Crystals of two elements: volume per atom and maximum zone-centre phonon frequency without LO shift

The table lists the volume per atom and maximum zone-centre phonon frequency without LO shift of 10 crystals of two elements, as calculated with r2SCAN in GPAW. Unlike the other values, the mean atomic mass follows from the chemical formula.

| crystal | mean atomic mass (u) | volume per atom (Å³) | max. phonon at Γ, no LO shift (cm⁻¹) |
|---|---|---|---|
| ZrB2 (P6/mmm) | 37.6 | 10.26 | 778.63 |
| Si3Ge (Pmn2_1) | 39.2 | 20.81 | 497.78 |
| LiI (rock salt) | 66.9 | 27.45 | 132.56 |
| CdS (zinc blende) | 72.2 | 25.30 | 229.61 |
| YGa2 (P6/mmm) | 76.1 | 20.89 | 276.49 |
| RuGe (CsCl type) | 86.8 | 13.65 | 159.15 |
| NbMo2 (CdI2 type) | 94.9 | 16.34 | 236.56 |
| NiPt (CsCl type) | 126.9 | 12.99 | 212.54 |
| InPb (CsCl type) | 161.0 | 28.78 | 69.98 |
| BaPb3 (Cu3Au type) | 189.7 | 33.29 | 111.38 |

The volume per atom is mostly smaller where the maximum zone-centre phonon frequency without LO shift is higher. An exception is formed by Si3Ge and NiPt: the maximum zone-centre phonon frequency without LO shift of Si3Ge (497.78 cm⁻¹) is higher than that of NiPt (212.54 cm⁻¹), yet its volume per atom (20.81 Å³) is larger than that of NiPt (12.99 Å³). Also inconsistent with the tendency are the values for YGa2 and RuGe. The volume per atom of YGa2 is larger (20.89 Å³ against 13.65 Å³), even though YGa2 has the higher maximum zone-centre phonon frequency without LO shift (276.49 cm⁻¹ against 159.15 cm⁻¹).